**How point defects in crystals that contain aluminium compare: maximum gap near the Fermi level and maximum atomic spin moment**

The unnamed code was used to compute the maximum gap near the Fermi level and maximum atomic spin moment of 6 point defects in crystals that contain aluminium with r2SCANh. The table collects the results. The structures themselves were not relaxed here. That was done before, with r2SCAN.

| crystal | crystal structure | defect | max. gap near the Fermi level (eV) | max. spin moment of an atom (μB) |
|---|---|---|---|---|
| Sc2AlGaO6 | Cm | Sc vacancy (6-fold site), cell of 29 atoms | 3.1 | 0.783 |
| AlIn3N4 | P3m1 | N vacancy (site 3 of 4), cell of 31 atoms | 1.3 | 0.030 |
| AlGa3O6 | R3 | 16.7% Ge | 2.9 | 0.212 |
| Al3GaIn2N6 | P3m1 | Ge-doped, cell of 36 atoms | 0.8 | 0.213 |
| AlBO3 | R-3c | Zn-doped, cell of 40 atoms | 7.4 | 0.074 |
| Al8SbAs7 | C2 | Pb-doped, cell of 32 atoms | 0.9 | 0.106 |

The Sc vacancy in Sc2AlGaO6 has the largest maximum atomic spin moment in the table, at 0.783 μB. The N vacancy in AlIn3N4 has the smallest, at 0.030 μB. The maximum atomic spin moment and the maximum gap near the Fermi level show no clear link in this table. Split the table in two. The 3 crystals that contain gallium average 0.403 μB in maximum atomic spin moment, the rest 0.070 μB.